The following table contains calculated values of outward shift of the neighbours and defect formation energy for 10 cadmium vacancies. The calculations were carried out in VASP 6.6.1 with PBEsol.

| crystal | crystal structure | defect | mean outward shift of neighbours (Å) | defect formation energy (eV) |
|---|---|---|---|---|
| MgCdCl4 | – | Cd vacancy, sheet, cell of 23 atoms | -0.182 | 5.01 |
| CdBiClO2 | – | Cd vacancy, sheet, cell of 19 atoms | 0.343 | 4.00 |
| CsYCdSe3 | Cmcm | Cd vacancy, cell of 35 atoms | -0.278 | 3.09 |
| Zn2Cd2SeS3 | P3m1 | Cd vacancy (site 2 of 2), cell of 31 atoms | -0.158 | 3.62 |
| CaCd3 | Cu3Au type | Cd vacancy, cell of 31 atoms | 0.037 | 0.63 |
| CdHgSeS | R3m | Cd vacancy, cell of 27 atoms | -0.273 | 3.16 |
| Zn2CdO3 | P6_3mc | Cd vacancy, cell of 35 atoms | 0.026 | 4.54 |
| CdO | zinc blende | Cd vacancy, cell of 31 atoms | 0.236 | 3.05 |
| YCdPt | I4mm | Cd vacancy, cell of 26 atoms | -0.082 | 0.09 |
| CdAs2 | I4_122 | Cd vacancy, cell of 23 atoms | -0.059 | 2.01 |

Of all crystals in the table, the Cd vacancy in CdBiClO2 has the largest outward shift of the neighbours, 0.343 Å, while the Cd vacancy in CsYCdSe3 has the smallest outward shift of the neighbours, -0.278 Å. If the outward shift of the neighbours and the defect formation energy of the crystals are compared, no clear pattern is found.

All defects considered here are neutral. Their energies refer to atoms exchanged with the pure elements.